## A table of density of states near the Fermi level, change in volume per atom and distance to the site's neighbours for point defects in crystals that contain zirconium

In the following table, 13 point defects in crystals that contain zirconium are compared by their density of states near the Fermi level, change in volume per atom and distance to the site's neighbours, each value calculated with PBEsol in VASP.

\begin{tabular}{lrrrrr}
\hline
crystal & crystal structure & defect & DOS within 0.4 eV of the Fermi level (states/eV per atom) & change in volume (\%) & mean distance to neighbours (Å) \\
\hline
ZrN & rock salt & 25\% B & 0.29 & 4.4 & 2.31 \\
ZrCuSiAs & P4/nmm & Nb-doped, cell of 32 atoms & 0.24 & -0.8 & 2.71 \\
ZrHf5N6 & C2/m & 8.33\% Se & 0.30 & 5.6 & 2.51 \\
Zr3N2 & R-3c & 8.33\% Pb & 0.48 & 2.8 & 2.64 \\
Sc9ZrIn2 & P4/mmm & Y-doped, cell of 24 atoms & 1.37 & 1.2 & 3.21 \\
ZrMn4Al8 & I4/mmm & 6.25\% Ga & 0.68 & -0.1 & 2.83 \\
Zr3Hf2Al & R32 & Ta-doped, cell of 24 atoms & 0.90 & -0.9 & 3.08 \\
Zr3CN2 & P-3m1 & Hf-doped, cell of 24 atoms & 0.30 & -0.4 & 2.29 \\
Zr2Hf2C3N & R-3m & Bi-doped, cell of 32 atoms & 0.14 & 2.4 & 2.44 \\
Zr3Au & Pm-3n & In-doped, cell of 32 atoms & 0.99 & 0.8 & 3.09 \\
Zr2Hf3Sn & Pmm2 & 25\% Pb & 0.94 & 0.5 & 3.15 \\
ZrTiSi2 & Pmn2\_1 & 25\% Ge & 0.37 & 1.6 & 2.67 \\
ZrTi2PtSi4 & Pm & Ge-doped, cell of 32 atoms & 0.60 & 0.5 & 2.68 \\
\hline
\end{tabular}

At one end of the range lies Y-doped Sc9ZrIn2, with a density of states near the Fermi level of 1.37 states/eV per atom. At the other lies Bi-doped Zr2Hf2C3N, with 0.14 states/eV per atom. Where the density of states near the Fermi level is higher, the distance to the site's neighbours is mostly larger too. Compared with Nb-doped ZrCuSiAs, Zr3N2 with 8.33% Pb has the higher density of states near the Fermi level (0.48 states/eV per atom against 0.24 states/eV per atom). Even so, its distance to the site's neighbours is smaller: 2.64 Å against 2.71 Å. The 5 crystals that contain nitrogen have a mean density of states near the Fermi level of 0.30 states/eV per atom, the others one of 0.76 states/eV per atom.